# Crystals that contain lithium: calculated maximum atomic spin moments

Calculations with r2SCAN in VASP 6.6.1 supply the maximum atomic spin moments of the 10 crystals that contain lithium gathered in the following table. Prior to the calculations, PBE+U was used to relax the crystal structures. Mean atomic masses are taken from the formula rather than from the calculations.

| crystal | structure | max. spin moment of an atom (μB) | mean atomic mass (u) |
|---|---|---|---|
| Li2TiMnF8 | I-4 | 4.6 | 22 |
| Li5Cr2Fe5O12 | C2 | 4.1 | 25 |
| LiMg2Mn3O8 | R3m | 3.3 | 25 |
| K2LiCrF6 | Fm-3m | 2.9 | 25 |
| LiCr3O6 | P2 | 2.7 | 26 |
| Li4CoRuO6 | C2 | 2.0 | 24 |
| LiTl2NiF6 | Fm-3m | 1.9 | 59 |
| LiNiSn2O6 | C2/c | 1.1 | 40 |
| Li2V2CdO7 | I4/mmm | 0.0 | 28 |
| Li3VZn4O8 | C2/m | 0.0 | 29 |

Among the 3 crystals that contain chromium, the mean maximum atomic spin moment is 3.2 μB, compared with 1.8 μB for the remaining ones. In general, a higher mean atomic mass goes with a smaller maximum atomic spin moment, though not in every case. An exception appears with LiTl2NiF6 and Li2V2CdO7. Although LiTl2NiF6 has the higher mean atomic mass (59 u against 28 u), its maximum atomic spin moment of 1.9 μB is larger than the 0.0 μB of Li2V2CdO7.